### Survey of outward shift of the neighbours and maximum shift of a host atom across antimony vacancies

This section reports calculated outward shift of the neighbours and maximum shift of a host atom for 9 antimony vacancies. All values come from PET-OMat-S+D3(BJ) calculations carried out in UPET 0.3.1.

```
crystal   crystal structure                                                                  defect  mean outward shift of neighbours (Å)  max. shift of a host atom (Å)
AlInSbAs                R3m  Sb vacancy, −1.2% biaxial strain in the (0001) plane, cell of 27 atoms                                 −0.21                           0.98
SbS                   P-3m1                              Sb vacancy (site 1 of 3), cell of 35 atoms                                  0.03                           0.37
InSb            zinc blende                                            Sb vacancy, cell of 31 atoms                                 −0.41                           0.59
GaAlSb2                P3m1                              Sb vacancy (site 1 of 6), cell of 35 atoms                                 −0.48                           0.70
SbSBr                  Pnma                                            Sb vacancy, cell of 23 atoms                                 −0.44                           1.84
Sb6Te8Se                 Cm                              Sb vacancy (site 4 of 6), cell of 29 atoms                                 −0.06                           0.17
BiSbTe2S                 Cm                     Sb vacancy (next to 1 S and 5 Te), cell of 29 atoms                                 −0.06                           0.25
Ga3SbAsP               Imm2                                            Sb vacancy, cell of 29 atoms                                 −0.53                           0.66
BiSb3Se6                R3m                              Sb vacancy (site 1 of 3), cell of 29 atoms                                  0.00                           0.16
```

The largest outward shift of the neighbours in the table belongs to the Sb vacancy in SbS (0.03 Å). The smallest outward shift of the neighbours belongs to the Sb vacancy in Ga3SbAsP (−0.53 Å). As a rule, though not without exceptions, the crystals with a larger outward shift of the neighbours are those with a smaller maximum shift of a host atom. An exception is the Sb vacancy in AlInSbAs compared with the Sb vacancy in Ga3SbAsP: although the outward shift of the neighbours of the Sb vacancy in AlInSbAs is larger (−0.21 Å against −0.53 Å), its maximum shift of a host atom is larger (0.98 Å against 0.66 Å).